**C-axis thermal expansion coefficient at 300 K, Young's modulus, Grüneisen parameter and elastic constant C11 for a set of crystals that contain indium**

Here we collect calculated values of the c-axis thermal expansion coefficient at 300 K, Young's modulus, Grüneisen parameter and elastic constant C11 for 8 crystals that contain indium. Every value comes from PBEsol calculations run in VASP.

```
crystal  structure  c-axis thermal expansion coefficient at 300 K (×10⁻⁶/K)  Young's modulus (GPa)  Grüneisen parameter at 300 K  C11 (GPa)
Ga2InN3       P3m1                                                     3.10                 205.60                          0.83      286.6
AlIn2N3       P3m1                                                     2.60                 168.59                          0.75      250.2
NaInO2        R-3m                                                    21.31                 146.16                          1.43      221.8
NaInS2        R-3m                                                    24.77                  77.49                          1.45      108.8
In2AsP        P3m1                                                     4.88                  73.65                          0.57      101.5
In2SbAs       P3m1                                                     4.47                  56.34                          0.52       78.3
InTlTe2     I4/mcm                                                    15.67                  39.37                          1.72       40.6
RbInTe2     I4/mcm                                                    16.43                  26.69                          1.26       30.6
```

- For the Grüneisen parameter, the extremes are InTlTe2 (1.72) and In2SbAs (0.52), the former being the largest and the latter the smallest.
- As a general trend, a crystal with a larger c-axis thermal expansion coefficient at 300 K tends to have a larger Grüneisen parameter too.
- The trend does not hold for NaInO2 and InTlTe2. Although the c-axis thermal expansion coefficient at 300 K of NaInO2 is larger (21.31 ×10⁻⁶/K against 15.67 ×10⁻⁶/K), its Grüneisen parameter of 1.43 is smaller than the 1.72 of InTlTe2.